## Summary of minimum optical phonon frequency, density and maximum zone-centre phonon frequency without LO shift for crystals of three elements

The table below lists the minimum optical phonon frequency, density and maximum zone-centre phonon frequency without LO shift of 13 crystals of three elements, calculated at the PBE level with the unnamed code.

| crystal | structure | min. optical phonon at Γ (cm⁻¹) | density (g/cm³) | max. phonon at Γ, no LO shift (cm⁻¹) |
|---|---|---|---|---|
| Rb3Na2Br5 | I4/mmm | −50.9 | 3.1 | 146 |
| Al2CuB6 | R-3m | 32.7 | 3.9 | 893 |
| Al3GaO6 | Cm | 153.2 | 4.1 | 781 |
| Rb2PtF6 | P-3m1 | 49.9 | 5.0 | 550 |
| MgIn2As2 | R-3m | 52.3 | 5.2 | 209 |
| YAgO2 | P6_3/mmc | 32.4 | 5.6 | 621 |
| Zr3TiN2 | Amm2 | 56.9 | 6.3 | 540 |
| InAuSb2 | P-4m2 | 35.3 | 6.9 | 153 |
| Ti2CuAg | P4mm | 144.0 | 7.0 | 291 |
| Cd2SnO4 | Pbam | 70.9 | 7.3 | 567 |
| CdPb5Te6 | C2/m | 28.8 | 7.7 | 112 |
| W2MoSi6 | C2/m | 157.4 | 8.5 | 432 |
| LuTaO4 | P-4m2 | −165.7 | 10.1 | 638 |

Of the crystals listed, W2MoSi6 has the highest minimum optical phonon frequency (157.4 cm⁻¹) and LuTaO4 the lowest (−165.7 cm⁻¹). For this set of crystals, knowing the maximum zone-centre phonon frequency without LO shift gives little guide to the minimum optical phonon frequency.

PBE typically overestimates volumes slightly, which leaves densities slightly underestimated. In the table of phonon frequencies, a negative value denotes an imaginary frequency. Where one appears, the structure is not stable in this form.